The volume per atom, maximum zone-centre phonon frequency without LO shift and Poisson's ratio of 7 crystals of two elements are listed below. They were computed with UPET, using PET-OMat-S+D3(BJ).

| crystal | volume per atom (Å³) | max. phonon at Γ, no LO shift (cm⁻¹) | Poisson's ratio |
|---|---|---|---|
| HgTe (zinc blende) | 35.2 | 113 | 0.33 |
| InTe (P-6m2) | 35.2 | 201 | 0.27 |
| ZnSe (zinc blende) | 22.7 | 209 | 0.31 |
| CdS (zinc blende) | 25.2 | 232 | 0.37 |
| CdS (wurtzite) | 25.2 | 296 | 0.38 |
| ZrS3 (P2_1/m) | 20.1 | 518 | 0.26 |
| ZnO (wurtzite) | 12.1 | 530 | 0.36 |

The table shows an inverse link. A higher maximum zone-centre phonon frequency without LO shift mostly comes with a smaller volume per atom. CdS (wurtzite) and ZnSe go against this tendency. The maximum zone-centre phonon frequency without LO shift of CdS (wurtzite) is higher, 296 cm⁻¹ against 209 cm⁻¹. Yet its volume per atom is larger, 25.2 Å³ against 22.7 Å³.